Crystals that contain carbon: formation energy and volume per atom

Calculations with LDA in CP2K gave the formation energy and volume per atom listed here. The table holds 12 crystals that contain carbon.

```
crystal   structure  formation energy (eV/atom)  volume per atom (Å³)
Sn2C3           R3m                        1.36                 13.60
SiGeCO6          P2                       -1.92                 11.80
MgCN2         I-42d                       -0.68                 13.22
Si4GeC5         I-4                       -0.13                 10.34
Si4SnC5         I-4                       -0.01                 10.95
KCdCO3F       P-6m2                       -1.91                 13.40
Al2TlPC        P4mm                        0.12                 18.83
Zr2CS      P6_3/mmc                       -1.59                 14.69
Ge5C7            Cm                        0.99                 10.64
Si7Ge3C4        R3m                        0.20                 13.68
SnCO4        P4/nbm                       -1.23                  8.31
Zr4SeC2S      P-3m1                       -1.48                 15.16
```

Is volume per atom related to formation energy in this table? Not in any clear way. The mean volume per atom is 10.95 Å³ for the 3 crystals that contain tin, and 13.53 Å³ for the others. The largest volume per atom in the table belongs to Al2TlPC. The smallest belongs to SnCO4.